This table covers 11 films that contain arsenic. For each, it gives the electron affinity and surface energy, calculated with PBEsol in VASP 6.6.1.

```
crystal,crystal structure,film,electron affinity (eV),surface energy (J/m²)
Ga3AsPN(010),Cm,5.5 Å,4.7,0.843
Al5SbAs4(11-20),R3m,6.1 Å,5.1,0.773
Ga2AsP(11-20),R3m,9.8 Å,4.4,0.767
AlGa4As5(100),Imm2,6.0 Å,4.9,0.767
Ga3AsP2(110),Cmc2_1,7.6 Å,3.8,0.708
Ga5InAs6(010),Cm,6.1 Å,4.9,0.701
GaIn2As3(010),Cc,19.0 Å,4.4,0.600
AlGa3In2As6(10-10),P31m,6.1 Å,4.4,0.587
AlInAs2(11-20),P3m1,12.4 Å,4.0,0.553
NaZnAs(100),P4/nmm,8.2 Å,3.3,0.528
In5As2P3(11-20),R3m,4.2 Å,3.6,0.507
```

In most cases, a higher surface energy goes with a larger electron affinity. An exception is Ga3AsP2(110). Its surface energy of 0.708 J/m² is higher than the 0.587 J/m² of AlGa3In2As6(10-10). Its electron affinity of 3.8 eV is smaller than the 4.4 eV of AlGa3In2As6(10-10).

Another exception involves Ga2AsP(11-20) and Ga5InAs6(010). Ga2AsP(11-20) has the higher surface energy, with 0.767 J/m² compared with 0.701 J/m² for Ga5InAs6(010). Even so, its electron affinity of 4.4 eV is smaller than the 4.9 eV of Ga5InAs6(010). The mean electron affinity is 4.5 eV among the 7 crystals that contain gallium and 4.0 eV among the remaining ones.